The table below lists the density, volume per atom and band gap of 13 crystals that contain strontium, as calculated with PBE in the unnamed plane-wave code. The column with the mean atomic mass requires no calculation, since it is determined by the formula alone.

```
crystal,structure,density (g/cm³),mean atomic mass (u),volume per atom (Å³),band gap (eV)
SrZrO3,Imma,5.32,45,14.17,3.577
BaSrZr2O6,Pmm2,5.63,50,14.84,3.256
BaSrHfTiO6,P4/nmm,6.66,55,13.65,1.816
BaSrAg4O4,C2,6.12,72,19.54,1.585
SrNd4PbO8,Amm2,7.07,71,16.77,0.543
Sr3CaLiGaAs4,Cm,4.14,68,27.22,0.155
Sr2InCu3O7,Pmmm,5.98,46,12.66,0.000
SrVO3,cubic perovskite,5.39,37,11.49,0.000
BaSr5GaBiO2,P4/mmm,5.16,89,28.52,0.000
Sr4Cd4Pb3Te3,Cm,6.27,129,34.13,0.000
SrAg2Hg,Cmcm,8.25,126,25.36,0.000
Sr2H3Se6N,P-62m,4.11,56,22.43,0.000
SrAl2,cubic Laves,3.30,47,23.73,0.000
```

Sr4Cd4Pb3Te3 shows the largest volume per atom in the table (34.13 Å³), while the smallest belongs to SrVO3 (11.49 Å³). On the whole, the crystals with the higher mean atomic mass are also those with the larger volume per atom. An exception is SrNd4PbO8. Its mean atomic mass of 71 u exceeds the 47 u of SrAl2, but its volume per atom, 16.77 Å³, is smaller than that of SrAl2, 23.73 Å³. Another case that does not follow the tendency concerns BaSrAg4O4 and Sr3CaLiGaAs4. BaSrAg4O4 has the higher mean atomic mass of the two (72 u compared with 68 u), whereas its volume per atom is smaller, at 19.54 Å³ compared with 27.22 Å³ for Sr3CaLiGaAs4. Averaged over the 8 crystals that contain oxygen, the volume per atom is 16.45 Å³. For the remaining crystals the mean is 26.57 Å³.